## Computed Grüneisen parameter, Poisson's ratio, bulk modulus and heat capacity at 300 K for crystals that contain indium

I calculated the Grüneisen parameter, Poisson's ratio, bulk modulus and heat capacity at 300 K of 7 crystals that contain indium with PBEsol in VASP, and the table below lists the results.

```
crystal,structure,Grüneisen parameter at 300 K,Poisson's ratio,bulk modulus (GPa),isobaric heat capacity at 300 K (J/(K·mol of atoms))
InAlN2,I-42d,0.75,0.2876,166.8,17.55
InB3P4,P-43m,0.75,0.2356,125.2,18.29
AlInO3,R3c,0.99,0.2633,181.1,18.41
Sc2InN3,I4/mmm,1.86,0.2291,199.5,20.07
Al3InP4,Pm,0.50,0.2867,81.3,21.22
In3As2N,I-4m2,0.69,0.3289,72.0,23.02
TiInAu2,Heusler,2.75,0.4197,144.5,25.56
```

- Sc2InN3 has the highest bulk modulus in the table (199.5 GPa), and In3As2N has the lowest bulk modulus (72.0 GPa).
- Where the bulk modulus is higher, the Grüneisen parameter is usually larger too. The rule is not strict.
- I note AlInO3 as an exception. Against TiInAu2, it has the higher bulk modulus (181.1 GPa against 144.5 GPa), while its Grüneisen parameter is smaller (0.99 against 2.75).